## Computed longitudinal speed of sound, volume per atom and band gap of crystals with the zinc-blende structure

For 6 crystals with the zinc-blende structure we computed the longitudinal speed of sound, volume per atom and band gap at the RPBE+D3 level in GPAW. The results are given in the following table.

| crystal | longitudinal speed of sound (km/s) | volume per atom (Å³) | band gap (eV) |
|---|---|---|---|
| AlSb | 4.72 | 29.6 | 1.3 |
| GaSb | 4.04 | 29.6 | 0.0 |
| GaAs | 4.86 | 23.6 | 0.4 |
| AlAs | 5.86 | 23.2 | 1.6 |
| GaP | 6.09 | 21.1 | 1.7 |
| GaN | 7.28 | 12.1 | 1.5 |

Of all the crystals listed, GaN has the highest longitudinal speed of sound at 7.28 km/s, while GaSb has the lowest at 4.04 km/s. On the whole, the longitudinal speed of sound goes down as the volume per atom goes up: where the volume per atom is larger, the longitudinal speed of sound is mostly lower. Going down the group in the series GaN 7.28 km/s, GaP 6.09 km/s, GaAs 4.86 km/s, GaSb 4.04 km/s, the longitudinal speed of sound decreases at every step. RPBE+D3 typically underestimates band gaps relative to measured values.